### Table of mean nearest-neighbour distance, density and minimum direct gap for crystals that contain titanium

The table lists the mean nearest-neighbour distance, density and minimum direct gap of 10 crystals that contain titanium, calculated with LDA in VASP.

```json
[
  {"crystal": "TiHg2Se4", "structure": "I-4", "mean nearest-neighbour distance (Å)": 2.460, "density (g/cm³)": 7.1, "minimum direct gap (eV)": 1.0},
  {"crystal": "SrTiSeO2", "structure": "Pmm2", "mean nearest-neighbour distance (Å)": 2.165, "density (g/cm³)": 4.9, "minimum direct gap (eV)": 1.0},
  {"crystal": "TiCl2O", "structure": "P4/mmm", "mean nearest-neighbour distance (Å)": 2.097, "density (g/cm³)": 2.7, "minimum direct gap (eV)": 1.2},
  {"crystal": "SrCaTi2O6", "structure": "Fm-3m", "mean nearest-neighbour distance (Å)": 2.077, "density (g/cm³)": 4.7, "minimum direct gap (eV)": 1.8},
  {"crystal": "KLaTi2O6", "structure": "Pmm2", "mean nearest-neighbour distance (Å)": 2.073, "density (g/cm³)": 5.3, "minimum direct gap (eV)": 2.0},
  {"crystal": "PbTiO3", "structure": "R3m", "mean nearest-neighbour distance (Å)": 1.992, "density (g/cm³)": 8.4, "minimum direct gap (eV)": 2.0},
  {"crystal": "CaTiO3", "structure": "Pnma", "mean nearest-neighbour distance (Å)": 2.008, "density (g/cm³)": 4.2, "minimum direct gap (eV)": 2.4},
  {"crystal": "HfTiGe2O8", "structure": "I-4m2", "mean nearest-neighbour distance (Å)": 1.805, "density (g/cm³)": 6.3, "minimum direct gap (eV)": 3.2},
  {"crystal": "Ti3GeO8", "structure": "P312", "mean nearest-neighbour distance (Å)": 1.776, "density (g/cm³)": 2.1, "minimum direct gap (eV)": 3.5},
  {"crystal": "Hf2TiSiO8", "structure": "I-4m2", "mean nearest-neighbour distance (Å)": 1.769, "density (g/cm³)": 7.0, "minimum direct gap (eV)": 3.8}
]
```

In this table the minimum direct gap and the density show no clear relation. PbTiO3 has the highest density in the table, 8.4 g/cm³, and Ti3GeO8 has the lowest density, 2.1 g/cm³.

Keep in mind that such calculations do not show whether a crystal can be made. Some of the crystals listed exist only on paper.